**Computed distance to the site's neighbours, substitution energy and change in volume per atom of selected phosphorus-doped crystals that contain germanium**

Below are the distance to the site's neighbours, substitution energy and change in volume per atom of 19 phosphorus-doped crystals that contain germanium. They were calculated, not measured. The method was PET-MAD-S 1.6, and the program was UPET.

```
crystal	crystal structure	defect	mean distance to neighbours (Å)	substitution energy (eV)	change in volume (%)
Si2GeC	Pmm2	P-doped, cell of 32 atoms	1.9433	0.63	-0.32
Si3Ge6Sn	Cm	P-doped, cell of 30 atoms	2.3940	0.37	-0.12
SiGe	zinc blende	P-doped, cell of 32 atoms	2.3408	0.12	-0.89
SiGe7	Amm2	P-doped, cell of 32 atoms	2.4388	0.46	0.25
SiGe3	P3m1	P-doped, cell of 36 atoms	2.3780	0.33	-0.54
Sr3Ge2As4	P2_1/c	P-doped, cell of 36 atoms	2.3158	0.02	-0.47
GaIn3GeTe5	Imm2	P-doped, cell of 30 atoms	2.7071	0.60	-2.10
Si4GeC3	Amm2	P-doped, cell of 32 atoms	2.1716	-1.93	-1.19
Si2Ge	P3m1	P-doped, cell of 54 atoms	2.3562	0.13	-0.33
CdCu2GeTe4	C2	P-doped, +0.75% biaxial strain in the (110) plane, cell of 40 atoms	2.3514	0.74	-1.03
Si4Ge5Sn	Imm2	P-doped, cell of 30 atoms	2.3643	0.26	-0.86
GeSn7	P-43m	P-doped, cell of 32 atoms	2.6850	0.24	-0.10
Si5Ge2C	Pmm2	P-doped, cell of 32 atoms	2.1549	0.39	-1.10
Si3Ge7	Imm2	P-doped, cell of 30 atoms	2.4024	0.34	-0.03
Si5Ge9	R3m	P-doped, cell of 42 atoms	2.4080	0.38	-0.29
Na2Ge2Se5	Cmcm	P-doped, cell of 36 atoms	2.2071	2.39	-0.66
Ge	P6_3/mmc	P-doped, cell of 32 atoms	2.4512	0.46	-0.15
Si5GeSn2	R3m	P-doped, cell of 48 atoms	2.4936	0.38	-0.09
Si3Ge4Sn3	Cm	P-doped, cell of 30 atoms	2.5617	-0.09	0.08
```

Sorting the crystals by substitution energy does not put them in any clear order of change in volume per atom. The mean substitution energy is -0.30 eV for the 3 crystals that contain carbon. For the rest it is 0.45 eV. Sorted by substitution energy, the table starts with P-doped Si4GeC3 at -1.93 eV. It ends with P-doped Na2Ge2Se5 at 2.39 eV. Defect charge: neutral. Reference for exchanged atoms: the pure elements.